Crystals that contain nickel compared by net spin moment per atom, degree of spin polarisation near the Fermi level, formation energy and density of states near the Fermi level

Using VASP 6.6.1 with PBEsol, we obtained the net spin moment per atom, degree of spin polarisation near the Fermi level, formation energy and density of states near the Fermi level of 11 crystals that contain nickel, listed in the table below.

```
crystal      structure  net moment per atom (μB)  degree of spin polarisation (%)  formation energy (eV/atom)  DOS within 0.2 eV of the Fermi level (states/eV per atom)
CdNiPd2           Pmm2                       0.1                             41.1                      -0.063                                                        1.0
Co2NiPd2           R3m                       0.9                             60.5                       0.077                                                        1.2
Hf2CoNi3Si4      P-4m2                       0.0                              3.3                      -0.826                                                        0.6
FeNiPdPt           R3m                       1.0                             47.3                      -0.019                                                        1.0
Fe3CoNiPd           Cm                       1.7                             58.5                       0.020                                                        0.8
Fe3Ni2Pd          C2/m                       1.6                             56.4                       0.030                                                        0.8
Ni3Pt             Pmmm                       0.6                             68.3                      -0.036                                                        1.6
CrNiTeS           P3m1                       0.6                             40.8                      -0.217                                                        0.6
Co2NiRu3          Cmmm                       0.3                              3.0                       0.160                                                        1.2
MnNi2Si        Heusler                       0.9                             30.7                      -0.399                                                        0.7
Ni6Pt             R-3m                       0.6                             78.3                       0.047                                                        1.7
```

The table shows a tendency for the density of states near the Fermi level to rise along with the formation energy. Compare Fe3Ni2Pd and Ni3Pt: the formation energy is 0.030 eV/atom for Fe3Ni2Pd and -0.036 eV/atom for Ni3Pt, while the density of states near the Fermi level is 0.8 states/eV per atom and 1.6 states/eV per atom. Against the tendency, the density of states near the Fermi level of Fe3Ni2Pd is lower. No crystal in the table exceeds the formation energy of Co2NiRu3, and none falls below that of Hf2CoNi3Si4.